# Computed elastic constant C33, formation energy and minimum optical phonon frequency across a set of crystals that contain palladium

The table below lists the elastic constant C33, formation energy and minimum optical phonon frequency of 18 crystals that contain palladium, all calculated with PET-OMat-S in UPET 0.3.1.

| crystal | C33 (GPa) | formation energy (eV/atom) | min. optical phonon at Γ (cm⁻¹) |
|---|---|---|---|
| Fe3Pd (P-3m1) | 251.07 | 0.0811 | 25.8 |
| NiPdGe (P6_3/mmc) | 228.67 | −0.2285 | 33.5 |
| Co7Pd2Sn3 (P3m1) | 226.96 | 0.0238 | 35.0 |
| Ba2Pd4Sb3P (P4mm) | 48.03 | −0.7051 | 38.5 |
| Ba2Pd4As3P (P4mm) | 73.18 | −0.7571 | 39.3 |
| La2CuPd (P4/mmm) | 71.19 | −0.4341 | 41.1 |
| Hg2Pd (P4/mmm) | 115.28 | −0.1364 | 46.0 |
| Ni2Pd2SiGe (P-6m2) | 238.31 | −0.3033 | 53.1 |
| ZrHfPd6 (P4/mmm) | 242.64 | −0.8437 | 57.1 |
| CoNi6Pd (R-3m) | 351.76 | 0.1129 | 63.3 |
| InAuPdSb (P3m1) | 138.09 | −0.3160 | 63.9 |
| CoNi2Pd (P-6m2) | 325.75 | 0.0583 | 75.2 |
| Fe2Pd3Pt3 (P-4m2) | 230.71 | −0.1657 | 80.9 |
| CoNiPdPt (P4mm) | 226.09 | −0.0353 | 92.4 |
| NiPd2WSi2 (P3m1) | 315.13 | −0.2221 | 94.3 |
| Pd2Ir2SiGe (P3m1) | 128.59 | −0.3333 | 94.6 |
| PdPtW6 (P4/mmm) | 314.14 | 0.0986 | 98.4 |
| NiPd2IrSi2 (P3m1) | 126.53 | −0.4962 | 100.3 |

Across the table, the elastic constant C33 ranges from 48.03 GPa for Ba2Pd4Sb3P to 351.76 GPa for CoNi6Pd. In most cases, a higher formation energy goes together with a higher elastic constant C33. This does not hold for Hg2Pd compared with ZrHfPd6. With a higher formation energy, −0.1364 eV/atom versus −0.8437 eV/atom, Hg2Pd nonetheless has a lower elastic constant C33, 115.28 GPa versus 242.64 GPa. Splitting the table into the 4 crystals that contain cobalt and the rest gives mean values of elastic constant C33 of 282.64 GPa and 180.11 GPa, respectively.